Here are calculated layer spacing, mean nearest-neighbour distance and energy above the bulk for 10 sheets that contain titanium. The calculations were done with rVV10 in the unnamed code.

| crystal | form | layer spacing (Å) | mean nearest-neighbour distance (Å) | energy above the bulk (J/m²) |
|---|---|---|---|---|
| TiSeS | 2 layers | 5.97 | 2.48 | 0.44 |
| HfTiSe2S2 | 2 layers | 6.00 | 2.52 | 0.41 |
| Hf2TiSe4S2 | 2 layers | 6.07 | 2.58 | 0.41 |
| TiSnSe4 | 4 layers | 6.10 | 2.63 | 0.42 |
| TiSe2 | 2 layers | 6.30 | 2.58 | 0.41 |
| TiTeS | 2 layers | 6.33 | 2.56 | 0.43 |
| TiS5 | 2 layers | 6.43 | 2.29 | 0.35 |
| TiFeI6 | 2 layers | 6.59 | 2.79 | 0.34 |
| Hf3TiTe8 | 2 layers | 6.95 | 2.87 | 0.39 |
| HfTiGe2Te8 | 2 layers | 8.11 | 2.77 | 0.48 |

Layer spacing does not follow energy above the bulk in any obvious way in these data. Of all entries, HfTiGe2Te8 has the highest energy above the bulk, at 0.48 J/m², and TiFeI6 has the lowest, at 0.34 J/m².